For 8 crystals that contain nitrogen, the densities of states near the Fermi level given below were calculated with SCAN using VASP. Before these calculations, the crystal structures had been relaxed with PBEsol. The mean atomic mass was obtained from the chemical formula rather than from the calculations.

| crystal | mean atomic mass (u) | DOS within 0.2 eV of the Fermi level (states/eV per atom) |
|---|---|---|
| AlBSbN (R3m) | 43 | 0.12 |
| HfNb4C2N3 (R3m) | 62 | 0.37 |
| TaN (rock salt) | 97 | 0.39 |
| Hf2Mo3N5 (I4/mmm) | 71 | 0.45 |
| Ta2VCN2 (P3m1) | 75 | 0.46 |
| HfTiMoN3 (P3m1) | 61 | 0.49 |
| NbCrMo2N4 (P2/m) | 49 | 0.52 |
| Cr3GaN (Pm-3m) | 48 | 0.87 |

In this table, the mean atomic mass and the density of states near the Fermi level show no clear relation. Cr3GaN has the highest density of states near the Fermi level in the table, 0.87 states/eV per atom, and AlBSbN the lowest, 0.12 states/eV per atom.